For 13 crystals that contain sulfur, the table lists bulk modulus and elastic constant C13. These are calculated values, obtained with PET-MAD-S 1.6 in UPET 0.3.1.

\begin{tabular}{lrr}
\hline
crystal & bulk modulus (GPa) & C13 (GPa) \\
\hline
BeAg2GeS4 (I-4) & 64 & 53 \\
Zn6Te5S (P-4m2) & 50 & 40 \\
ZnHgS2 (P6\_3mc) & 63 & 46 \\
Cd5TeS4 (R-3m) & 74 & 53 \\
Cd3Hg5S8 (P3m1) & 56 & 43 \\
Cd6Te5S (P-4m2) & 41 & 35 \\
MgHgS2 (P3m1) & 56 & 39 \\
Hf2SN2 (P6\_3/mmc) & 169 & 93 \\
ScAgS2 (P-42\_1m) & 71 & 50 \\
SrMgS2 (R-3m) & 63 & 38 \\
CdHgTeS (P4/mmm) & 62 & 43 \\
MgZn3Sb2S (P4/mmm) & 53 & 23 \\
SnPb2TeS2 (P3m1) & 49 & 39 \\
\hline
\end{tabular}

The table suggests that the bulk modulus tends to be higher in crystals whose elastic constant C13 is higher, at least as a rule. The trend breaks down for Zn6Te5S and SrMgS2. Although Zn6Te5S has the higher elastic constant C13 of the two (40 GPa and 38 GPa), its bulk modulus is lower than that of SrMgS2 (50 GPa and 63 GPa). Of all the crystals here, Hf2SN2 has the highest bulk modulus (169 GPa) and Cd6Te5S the lowest (41 GPa).